Using the unnamed code with PBE, we calculated the density of states near the Fermi level and mean nearest-neighbour distance of 12 films with (0001) faces. The table summarizes the values.

```
crystal           crystal structure                     film  DOS within 0.2 eV of the Fermi level (states/eV per atom)  mean nearest-neighbour distance (Å)
Ta3Nb2Si10(0001)                  –  11 Å, Nb at the surface                                                        0.7                               2.5853
Co5Ag2(0001)                      –  14 Å, Ag at the surface                                                        0.8                               2.4553
Fe3Co2(0001)                      –   8 Å, Co at the surface                                                        0.9                               2.3660
Pd2Rh(0001)               CdI2 type                    6.7 Å                                                        2.1                               2.7247
VSi2(0001)                   P6_422                    4.2 Å                                                        0.5                               2.4664
Ti(0001)                     P6/mmm                   14.9 Å                                                        1.0                               2.6704
WSiSn(0001)                       –   9 Å, Sn at the surface                                                        0.7                               2.5194
TaW3(0001)                     R-3m                    4.6 Å                                                        1.1                               2.5263
Ti2Ta3Si10(0001)                  –  11 Å, Ti at the surface                                                        0.7                               2.5827
Co(0001)                        hcp                   10.1 Å                                                        1.0                               2.4400
WSiAs(0001)                       –   9 Å, As at the surface                                                        0.6                               2.5188
In3Ni2(0001)                  P-3m1                    5.4 Å                                                        0.7                               2.6989
```

The density of states near the Fermi level does not follow the mean nearest-neighbour distance in any clear way across this set.